Calculated mean nearest-neighbour distance and maximum zone-centre phonon frequency without LO shift for crystals of space group R3m

Below are the mean nearest-neighbour distance and maximum zone-centre phonon frequency without LO shift for 11 crystals of space group R3m. All values come from SevenNet-0 calculations that I ran in SevenNet.

```
crystal       mean nearest-neighbour distance (Å)  max. phonon at Γ, no LO shift (cm⁻¹)
In7Ag4Sb                                    2.905                                117.07
YAgSO                                       2.447                                322.92
CdSn4Te4S                                   3.071                                175.95
K5AuCS                                      2.786                                471.23
Zr2Hf2NbN5                                  2.246                                547.80
Ge2Sn2Pb3C3                                 2.403                                615.39
InGaZnO4                                    2.011                                592.62
SiGe3                                       2.437                                317.41
ScZnAlO4                                    1.948                                674.01
Ti5Pt5Si2Ge3                                2.559                                264.72
ZrRuPb2O6                                   2.109                                712.74
```

The data show an inverse link between maximum zone-centre phonon frequency without LO shift and mean nearest-neighbour distance, although some crystals may not follow it. An example against the trend: K5AuCS has a higher maximum zone-centre phonon frequency without LO shift than SiGe3, 471.23 cm⁻¹ compared with 317.41 cm⁻¹, and still a larger mean nearest-neighbour distance, 2.786 Å compared with 2.437 Å. Mean maximum zone-centre phonon frequency without LO shift: 575.57 cm⁻¹ for the 4 crystals that contain oxygen, 358.51 cm⁻¹ for the others.